# Calculated defect formation energy and gap between filled and empty levels of point defects in crystals that contain magnesium

We calculated the defect formation energy and gap between filled and empty levels of 10 point defects in crystals that contain magnesium. The method was PBE, and the program was Quantum ESPRESSO.

| crystal | crystal structure | defect | defect formation energy (eV) | gap between filled and empty levels (eV) |
|---|---|---|---|---|
| MgAlGaO4 | R3m | Al-on-Ga antisite, cell of 28 atoms | -3.2 | 2.9 |
| MgZn2CdS4 | P3m1 | Zn-on-Cd antisite, cell of 32 atoms | -0.4 | 1.8 |
| Mg3Zn5O8 | Pm | Mg-on-Zn antisite (site 2 of 5), cell of 32 atoms | -2.4 | 1.7 |
| MgCd5Te3S3 | Pm | S vacancy (next to 4 Cd), cell of 23 atoms | 2.7 | 1.0 |
| MgZnCdTe3 | P3m1 | Zn-on-Mg antisite, cell of 24 atoms | 0.9 | 0.9 |
| Mg4ZnS5 | C2/m | S vacancy (next to 6 Mg), cell of 29 atoms | 4.0 | 0.6 |
| MgCO3 | R-3c | C vacancy, cell of 39 atoms | 10.0 | 0.0 |
| Mg5CdO6 | C2/m | Mg vacancy (site 2 of 3), cell of 35 atoms | 7.5 | 0.0 |
| Mg3MnTe4 | P-4m2 | Mn vacancy, cell of 31 atoms | 1.7 | 0.0 |
| MgZnCdO3 | Cm | Cd vacancy (site 2 of 2), cell of 35 atoms | 4.6 | 0.0 |

As a rule, the gap between filled and empty levels is smaller where the defect formation energy is higher. The rule does not always hold. Compare the S vacancy in Mg4ZnS5 and the Mn vacancy in Mg3MnTe4: defect formation energy 4.0 eV and 1.7 eV, gap between filled and empty levels 0.6 eV and 0.0 eV. Here the crystal with the higher defect formation energy has the larger gap between filled and empty levels, against the trend. The defect energies refer to neutral defects. Atoms that are added or removed come from or go to the pure elements.